### Table of surface energy and work function: films that contain indium

Calculated with PBEsol in GPAW 26.7.0, the surface energy and work function of 14 films that contain indium are collected in the table below.

| crystal | crystal structure | film | surface energy (J/m²) | work function (eV) |
|---|---|---|---|---|
| Zr2InNi2(100) | P4/mbm | 7.1 Å | 2.1 | 3.809 |
| Sc2In(10-10) | P6_3/mmc | 13.0 Å | 1.4 | 3.785 |
| Ga2InTl3C3(10-10) | P-62m | 16.0 Å | 1.1 | 3.787 |
| InAu3(100) | I4/mmm | 4.1 Å | 1.0 | 4.630 |
| SrIn2(10-11) | P6_3/mmc | 7.6 Å | 0.9 | 3.507 |
| Mg5In(10-10) | P-62m | 9.6 Å | 0.8 | 3.548 |
| In3Sb2As(11-20) | P-3m1 | 6.2 Å | 0.6 | 4.270 |
| In3AsP2(100) | I4/mmm | 7.8 Å | 0.6 | 4.808 |
| AlInBAs3(100) | Imm2 | 7.6 Å | 0.6 | 4.567 |
| InAg2Sn(010) | P2_1/m | 9.8 Å | 0.6 | 4.237 |
| In4Au(100) | C2/m | 12.3 Å | 0.6 | 4.122 |
| GaIn2(010) | Fmmm | 4.8 Å | 0.5 | 4.252 |
| InSn(010) | C2/m | 8.4 Å | 0.5 | 3.982 |
| Na3In(100) | I4/mmm | 4.8 Å | 0.3 | 2.703 |

The work function ranges from 2.703 eV for Na3In(100) to 4.808 eV for In3AsP2(100). Sorting by the work function leaves the surface energy without a clear pattern. A mean work function of 4.548 eV holds for the 3 crystals that contain arsenic. The remaining ones average 3.851 eV.